For 15 nitrogen-doped crystals that contain oxygen, the table lists maximum atomic spin moment and gap between filled and empty levels. These are calculated values, obtained with LDA in CP2K 2026.2. Bear in mind that the structures were relaxed with a different method, PBEsol, before these runs.

| crystal | crystal structure | defect | max. spin moment of an atom (μB) | gap between filled and empty levels (eV) |
|---|---|---|---|---|
| Ga3InCd2O8 | R-3m | N-doped, cell of 28 atoms | 0.7 | 0.000 |
| VTlO3 | Pbcm | N-doped, cell of 40 atoms | 0.5 | 0.319 |
| RbCdH2I3O | Cc | N-doped, cell of 32 atoms | 0.8 | 1.174 |
| SnO2 | P4_2/mnm | N-doped, −0.8% biaxial strain in the (001) plane, cell of 24 atoms | 0.9 | 0.686 |
| ZnSiO3 | Imm2 | N-doped, cell of 30 atoms | 0.7 | 0.474 |
| CdSO4 | Pmn2_1 | N-doped, cell of 24 atoms | 0.8 | 0.417 |
| Si3GeO8 | C2/m | N-doped, cell of 36 atoms | 0.8 | 0.513 |
| Al3GaO6 | Cm | N-doped, cell of 30 atoms | 0.9 | 0.886 |
| SiSn3O8 | Cmmm | N-doped, cell of 24 atoms | 0.9 | 0.844 |
| MgZnO2 | C2/m | N-doped, cell of 32 atoms | 0.4 | 0.000 |
| Zn2Al3GaO8 | R-3m | N-doped, cell of 28 atoms | 0.6 | 0.000 |
| MgZnCdO3 | P3m1 | N-doped, cell of 36 atoms | 0.7 | 0.000 |
| Mg4ZnO5 | R-3m | N-doped, cell of 40 atoms | 0.6 | 0.000 |
| TiSiO4 | P2 | N-doped, cell of 36 atoms | 0.9 | 0.194 |
| MgZnGeO4 | Imma | N-doped, cell of 28 atoms | 0.6 | 0.000 |

If you take the 4 crystals that contain magnesium, their mean gap between filled and empty levels comes to 0.000 eV, against 0.501 eV for the remainder. There is a general tendency for the maximum atomic spin moment to be larger where the gap between filled and empty levels is larger. Take N-doped VTlO3 and N-doped Ga3InCd2O8, which do not fit: the gap between filled and empty levels of N-doped VTlO3 is larger (0.319 eV, against 0.000 eV for N-doped Ga3InCd2O8), whilst its maximum atomic spin moment is smaller (0.5 μB, against 0.7 μB).